## Results: distance to the site's neighbours and maximum gap near the Fermi level for boron-doped crystals

This table holds the distance to the site's neighbours and maximum gap near the Fermi level of 7 boron-doped crystals, calculated with GFN1-xTB in tblite.

| crystal | crystal structure | defect | mean distance to neighbours (Å) | max. gap near the Fermi level (eV) |
|---|---|---|---|---|
| C | R-3m | B-doped, cell of 32 atoms | 1.4963 | 0.24 |
| SiC7 | P-42m | B-doped, −1% biaxial strain in the (001) plane, cell of 32 atoms | 1.6112 | 4.98 |
| Si4SnC5 | R3m | B-doped, cell of 40 atoms | 1.9725 | 1.89 |
| SiC | Cmc2_1 | B-doped, +2% biaxial strain in the (11-20) plane, cell of 32 atoms | 2.0011 | 1.80 |
| GeC | P3m1 | B-doped, cell of 40 atoms | 2.0491 | 2.67 |
| SiGe | R3m | B-doped, +2.4% biaxial strain in the (0001) plane, cell of 32 atoms | 2.2096 | 0.24 |
| Si3Ge7 | R3m | B-doped, cell of 30 atoms | 2.2123 | 0.28 |

I get the largest distance to the site's neighbours for B-doped Si3Ge7, at 2.2123 Å, and the smallest distance to the site's neighbours for B-doped C, at 1.4963 Å. There is no clear tendency linking maximum gap near the Fermi level and distance to the site's neighbours among these entries. The 3 crystals that contain germanium have a mean distance to the site's neighbours of 2.1570 Å, the others one of 1.7703 Å.